For 12 crystals that contain scandium, band gaps were computed with r2SCAN0, using VASP, and are collected below. Structures were relaxed beforehand with PBEsol. The mean atomic mass is not a calculated result but follows directly from the formula.

| crystal | structure | mean atomic mass (u) | band gap (eV) |
|---|---|---|---|
| BaSrScTaO6 | F-43m | 55 | 5.826 |
| ScTaO4 | Cmmm | 48 | 5.210 |
| Y2ScInO6 | R3 | 43 | 6.646 |
| ScInO3 | P6_3/mmc | 42 | 5.093 |
| LaYScAlO6 | R3 | 40 | 7.146 |
| Sc3InN4 | Cmmm | 38 | 2.869 |
| YSc2AlO6 | P-6m2 | 30 | 6.201 |
| Sc3AlN4 | Cmmm | 27 | 2.312 |
| ScAlN2 | C2/m | 25 | 2.931 |
| ScAlO3 | C2/m | 24 | 7.369 |
| ScAl3N4 | Pm-3m | 23 | 4.525 |
| LiScO2 | Pnma | 21 | 7.112 |

ScAlO3 has the largest band gap of the set, 7.369 eV, while the smallest band gap is that of Sc3AlN4, 2.312 eV. Knowing the band gap of a crystal here says little about its mean atomic mass.

Averaged over the 8 crystals that contain oxygen, the band gap is 6.325 eV. The remaining crystals average 3.159 eV. A pair worth recording: LaYScAlO6 and LiScO2, nearly matched in band gap (7.146 eV, 7.112 eV) but clearly apart in mean atomic mass (40 u, 21 u).